## Table of elastic constant C33, product of resistivity and mean free path and elastic constant C44 for crystals that contain arsenic

r2SCAN calculations in the unnamed plane-wave code give the elastic constant C33, product of resistivity and mean free path and elastic constant C44 of the 10 crystals that contain arsenic listed here.

```
crystal,structure,C33 (GPa),resistivity × mean free path (×10⁻¹⁶ Ω m²),C44 (GPa)
NbAs,WC type,352.8,52.6,171
Ti2AsC,R-3m,282.7,11.6,120
TaAs2,I4/mmm,259.7,7.6,70
WSiAs,P4/nmm,290.2,12.7,96
Mo2AsP,P-6m2,457.5,11.6,166
NbAs,NiAs type,251.1,24.7,97
TaWMoAs3,P3m1,399.3,13.6,169
MoSiAs,P4/nmm,285.6,12.7,91
Ta2AsP,P-6m2,416.5,56.4,195
Nb2AsP,P-6m2,381.3,49.0,177
```

The elastic constant C44 mostly rises with the product of resistivity and mean free path: a larger product of resistivity and mean free path tends to mean a higher elastic constant C44. Exceptions exist. For WSiAs, the product of resistivity and mean free path is 12.7 ×10⁻¹⁶ Ω m² and the elastic constant C44 96 GPa, for Ti2AsC they are 11.6 ×10⁻¹⁶ Ω m² and 120 GPa, so the product of resistivity and mean free path of WSiAs is larger while its elastic constant C44 is lower. NbAs (NiAs type) and Mo2AsP also run against the tendency, since the product of resistivity and mean free path is larger for NbAs (NiAs type) (24.7 ×10⁻¹⁶ Ω m² against 11.6 ×10⁻¹⁶ Ω m²) but the elastic constant C44 of NbAs (NiAs type) (97 GPa) is lower than that of Mo2AsP (166 GPa). The 3 crystals that contain niobium have a mean product of resistivity and mean free path of 42.1 ×10⁻¹⁶ Ω m², the others one of 18.0 ×10⁻¹⁶ Ω m². Ta2AsP has the largest product of resistivity and mean free path, 56.4 ×10⁻¹⁶ Ω m², and TaAs2 the smallest, 7.6 ×10⁻¹⁶ Ω m².